Computed surface energy, band gap, mean nearest-neighbour distance and ionisation energy for a set of films that contain sulfur

We calculated the surface energy, band gap, mean nearest-neighbour distance and ionisation energy of 9 films that contain sulfur with PBEsol, using the unnamed plane-wave code, and the results are collected in the following table.

| crystal | crystal structure | film | surface energy (J/m²) | band gap (eV) | mean nearest-neighbour distance (Å) | ionisation energy (eV) |
|---|---|---|---|---|---|---|
| Ge3TeSeS(11-20) | P3m1 | 4.0 Å | 0.3 | 1.030 | 2.5278 | 4.98 |
| SrSO3(010) | P2_1/m | 13.1 Å | 0.6 | 3.839 | 1.7386 | 5.85 |
| MgZn4S5(100) | Imm2 | 3.8 Å | 0.4 | 2.962 | 2.2520 | 6.21 |
| ZnBeS2(11-20) | R3m | 9.0 Å | 0.5 | 2.581 | 2.1151 | 6.19 |
| Mg2InCuS4(100) | I-42m | 5.6 Å | 1.0 | 0.973 | 2.3779 | 4.84 |
| CuSbS2(100) | Pnma | 12.0 Å | 0.5 | 0.258 | 2.3272 | 5.10 |
| Na2In3AgS6(010) | C2/m | 11.3 Å | 0.5 | 1.862 | 2.5236 | 5.36 |
| TaAgS3(110) | Cmcm | 6.5 Å | 0.9 | 0.363 | 2.4099 | 5.43 |
| Ag2GeTeS2(100) | Imm2 | 4.1 Å | 0.3 | 1.146 | 2.3069 | 5.18 |

The band gap ranges from 0.258 eV for CuSbS2(100) to 3.839 eV for SrSO3(010). There is a tendency for the ionisation energy to increase along with the band gap: crystals with a larger band gap mostly have a higher ionisation energy. Not all crystals follow this pattern. The band gap is larger for Ge3TeSeS(11-20) (1.030 eV) than for TaAgS3(110) (0.363 eV), whereas the ionisation energy of Ge3TeSeS(11-20) (4.98 eV) is lower than that of TaAgS3(110) (5.43 eV).